### Table of minimum optical phonon frequency and Poisson's ratio for crystals that contain lithium

Below are 10 crystals that contain lithium. The minimum optical phonon frequency and Poisson's ratio in the table come from SevenNet-0+D3(BJ) calculations run in SevenNet.

```
crystal     structure  min. optical phonon at Γ (cm⁻¹)  Poisson's ratio
Li3Cl2F        I4/mmm                             -222            0.210
LiTi2BiO6      P4/mmm                             -263            0.331
LiInO2       P4_12_12                               42            0.354
SrLi3ScTe4      P-43m                               33            0.394
NaLiTa2O6          R3                              119            0.248
Li2GePbTe4        I-4                               15            0.448
SrLi3InTe4      P-43m                               38            0.352
LiInBr4          Cmmm                              -74            0.305
SrLi3GaTe4      P-43m                               32            0.322
SrLi3AlTe4      P-43m                               29            0.329
```

NaLiTa2O6 has the highest minimum optical phonon frequency in the table at 119 cm⁻¹, and LiTi2BiO6 the lowest minimum optical phonon frequency at -263 cm⁻¹. Sorting by Poisson's ratio does not put the minimum optical phonon frequency in any recognizable order. For SrLi3AlTe4 29 cm⁻¹, SrLi3GaTe4 32 cm⁻¹, SrLi3InTe4 38 cm⁻¹, where only one element moves down the group, the minimum optical phonon frequency goes up each time. Averaged over the 5 entries that contain tellurium, the minimum optical phonon frequency is 29 cm⁻¹. The remaining crystals average -80 cm⁻¹. A close match in Poisson's ratio does not mean a close minimum optical phonon frequency. LiTi2BiO6 and SrLi3AlTe4 have 0.331 and 0.329, but -263 cm⁻¹ and 29 cm⁻¹. In the phonon table, a negative frequency stands for an imaginary one. Any imaginary mode means the structure is not stable in this form.